Band gaps of crystals that contain phosphorus

Listed are 8 crystals that contain phosphorus with their band gaps, as calculated with WC in ABINIT 10.8.3. Structural relaxation preceded these calculations and was done with PBEsol. The mean atomic mass is derived from the formula rather than computed.

| crystal | band gap (eV) | mean atomic mass (u) |
|---|---|---|
| B2PN (P3m1) | 0.16 | 17 |
| TaVP2O10 (Cm) | 1.67 | 32 |
| B3PC6N2 (P1) | 1.66 | 14 |
| Al3Ga3As2PN3 (P31m) | 0.00 | 43 |
| BaWP2O8 (C2/m) | 0.00 | 43 |
| AlPO4 (P3_121) | 5.77 | 20 |
| NbP (WC type) | 0.00 | 62 |
| In3P2N (P3m1) | 0.00 | 70 |

The 3 crystals that contain oxygen have a mean band gap of 2.48 eV, the others one of 0.36 eV. The mean atomic mass and the band gap largely run against each other: a higher mean atomic mass usually comes with a smaller band gap. An exception: the mean atomic mass of TaVP2O10 is higher than that of B2PN (32 u against 17 u), whereas its band gap is larger (1.67 eV against 0.16 eV).

Calculations of this kind do not show whether all of these crystals can be made, and some exist only on paper.